# Comparing crystals of three elements by density of states near the Fermi level and mean nearest-neighbour distance

Each row of the table is one of 9 crystals of three elements, with its density of states near the Fermi level and mean nearest-neighbour distance as obtained from PBE+D3(BJ) calculations in GPAW.

```
crystal          DOS within 0.2 eV of the Fermi level (states/eV per atom)  mean nearest-neighbour distance (Å)
HfSbCl (P3m1)                                                         0.55                                2.734
ZrNbSe4 (P-3m1)                                                       0.47                                2.638
NbTeS (P-6m2)                                                         1.15                                2.634
W2SnS6 (P3m1)                                                         0.07                                2.466
LiGaSe2 (P-6m2)                                                       0.48                                2.449
TaMoS4 (Cm)                                                           0.45                                2.422
TiVS4 (P-3m1)                                                         0.40                                2.378
AlBP2 (P-3m1)                                                         0.32                                2.093
NbSbH8 (C2/m)                                                         0.20                                1.741
```

The density of states near the Fermi level mostly follows the mean nearest-neighbour distance, so that a larger mean nearest-neighbour distance tends to come with a higher density of states near the Fermi level. One exception is W2SnS6 compared with TiVS4: its mean nearest-neighbour distance is larger, 2.466 Å against 2.378 Å, but its density of states near the Fermi level of 0.07 states/eV per atom is lower than the 0.40 states/eV per atom of TiVS4. For ZrNbSe4 the mean nearest-neighbour distance is 2.638 Å, and for NbTeS it is 2.634 Å, which is almost the same. The density of states near the Fermi level, on the other hand, is 0.47 states/eV per atom for ZrNbSe4 and 1.15 states/eV per atom for NbTeS.